### Calculated formation energy and net spin moment per atom of crystals of space group Cmmm

The formation energy and net spin moment per atom reported here for 13 crystals of space group Cmmm are calculated values. I obtained them with PBE+U, as implemented in VASP, and list them in the table.

| crystal | formation energy (eV/atom) | net moment per atom (μB) |
|---|---|---|
| MnCo3O6 | -1.399 | 0.0 |
| Ni5CuF12 | -2.249 | 0.1 |
| Ba2LaMn4O8 | -2.547 | 1.2 |
| La4FeCoO8 | -3.012 | 0.2 |
| KEuCo4P4 | -0.717 | 0.8 |
| Gd2AlCu9 | -0.229 | 0.0 |
| Ca2Mn2CuO5 | -2.188 | 0.0 |
| Sr2YFe4O8 | -2.324 | 0.1 |
| Ba2La2Cr4O11 | -2.914 | 0.0 |
| Eu2In16Ni7 | -0.188 | 0.6 |
| Ba2Y2Mn4O11 | -2.775 | 0.8 |
| La4VAgO8 | -3.012 | 0.0 |
| Sr4VMoO8 | -2.886 | 0.2 |

Of the crystals in the table, 9 contain oxygen. Their formation energy averages -2.562 eV/atom, against -0.846 eV/atom for all others. Knowing the formation energy of a crystal here gives no clear indication of its net spin moment per atom. I note that such calculations cannot tell whether each of these crystals can actually be made, and some exist only as hypothetical structures.